The table below gathers 12 lithium vacancies in crystals that contain oxygen and gives their maximum shift of a host atom and outward shift of the neighbours, all calculated with PET-OMat-S in UPET 0.3.1.

| crystal | crystal structure | defect | max. shift of a host atom (Å) | mean outward shift of neighbours (Å) |
|---|---|---|---|---|
| Li2Mn3CdO8 | R-3m | Li vacancy, cell of 27 atoms | 1.445 | 0.009 |
| Li8TiO6 | P6_3cm | Li vacancy (5-fold site), cell of 29 atoms | 0.290 | 0.065 |
| LiAg3O2 | Ibam | Li vacancy, cell of 23 atoms | 0.289 | 0.227 |
| Li3VO4 | Pmn2_1 | Li vacancy (site 1 of 2), cell of 31 atoms | 0.223 | 0.177 |
| Li4Nb3Mn3Te2O16 | Cm | Li vacancy (site 2 of 4), cell of 27 atoms | 0.222 | 0.151 |
| Li5SbO5 | C2/m | Li vacancy (site 2 of 3), cell of 32 atoms | 0.221 | 0.130 |
| LiInSnO4 | Pmc2_1 | Li vacancy, cell of 27 atoms | 0.195 | 0.110 |
| LiAlO2 | P4_12_12 | Li vacancy, cell of 31 atoms | 0.148 | 0.140 |
| LiTaO3 | R3c | Li vacancy, cell of 39 atoms | 0.147 | 0.100 |
| NaLiTa2O6 | R3 | Li vacancy, cell of 39 atoms | 0.136 | 0.112 |
| Li4CrMoO8 | Amm2 | Li vacancy (site 2 of 3), cell of 27 atoms | 0.131 | 0.097 |
| LiCoO2 | R-3m | Li vacancy, cell of 27 atoms | 0.097 | 0.051 |

The maximum shift of a host atom and the outward shift of the neighbours show no clear connection in this table. At one end of the range stands the Li vacancy in Li2Mn3CdO8, whose maximum shift of a host atom of 1.445 Å is the largest here. At the other end is the Li vacancy in LiCoO2, with 0.097 Å.